# Minimum direct gaps of selected crystals that contain sulfur

The table below lists minimum direct gaps for 10 crystals that contain sulfur, calculated with G0W0@PBE in VASP 6.6.1. The structures had been relaxed with rev-vdW-DF2 beforehand. Mean atomic mass is fixed by composition and is listed for reference, not as a result.

| crystal | mean atomic mass (u) | minimum direct gap (eV) |
|---|---|---|
| PbS (Cmcm) | 120 | 1.45 |
| Sn4Se3S (Pm) | 93 | 1.10 |
| Sn2SeS (P2_1/m) | 87 | 1.08 |
| PtSn2SeS5 (P3m1) | 75 | 1.89 |
| HfSn2SeS5 (P3m1) | 73 | 1.94 |
| Ge2BiSbS5 (P3m1) | 71 | 0.65 |
| Ga2SeS (P-6m2) | 63 | 2.05 |
| ScGe2BiS5 (P3m1) | 62 | 1.19 |
| WMo3S8 (Pmm2) | 61 | 1.87 |
| ScGe2SbS5 (P3m1) | 52 | 1.01 |

Sorted by mean atomic mass, the minimum direct gap values are scattered without a clear pattern. 3 of the crystals contain germanium. Their mean minimum direct gap is 0.95 eV, compared with 1.63 eV for the rest. The largest minimum direct gap in the table belongs to Ga2SeS (2.05 eV), the smallest to Ge2BiSbS5 (0.65 eV). With mean atomic mass at 63 u and 62 u, Ga2SeS and ScGe2BiS5 are almost equal there, yet their minimum direct gap differs: 2.05 eV against 1.19 eV.